**Computed mean nearest-neighbour distance and formation energy for a set of crystals of space group Cm**

We calculated the mean nearest-neighbour distance and formation energy of 15 crystals of space group Cm with PET-OMat-S, using UPET 0.3.1, and the results are collected in the following table.

| crystal | mean nearest-neighbour distance (Å) | formation energy (eV/atom) |
|---|---|---|
| ScAl3N4 | 1.9234 | -1.45 |
| AlW3Mo2N6 | 2.1080 | -0.43 |
| Si7C | 2.1411 | 0.14 |
| Y2Sc2AlN5 | 2.1566 | -1.59 |
| MgCu5S6 | 2.2719 | -0.35 |
| GaInS3 | 2.3146 | -0.60 |
| Si21GeSn2 | 2.3851 | 0.06 |
| Si7Sn | 2.3942 | 0.09 |
| SiGe | 2.4020 | 0.02 |
| Si4Ge7Sn3 | 2.4705 | 0.06 |
| Al2NiCu | 2.5002 | -0.39 |
| ZnBe2CdTe4 | 2.5339 | -0.39 |
| Zr3Hf5S4 | 2.6403 | -1.05 |
| Ge3Sn5 | 2.6730 | 0.04 |
| Zn3CdTe4 | 2.6951 | -0.46 |

In the present data, the mean nearest-neighbour distance gives no reliable indication of the formation energy. Among the crystals considered, Si7C has the highest formation energy (0.14 eV/atom) and Y2Sc2AlN5 the lowest (-1.59 eV/atom).

Despite a similar mean nearest-neighbour distance, 2.1411 Å for Si7C and 2.1566 Å for Y2Sc2AlN5, the two crystals differ considerably in formation energy: 0.14 eV/atom and -1.59 eV/atom. Averaged over the 3 crystals that contain nitrogen, the formation energy is -1.16 eV/atom, and over the others -0.24 eV/atom.

Calculations of this kind do not establish whether all of these crystals can be made, and some of them exist only on paper.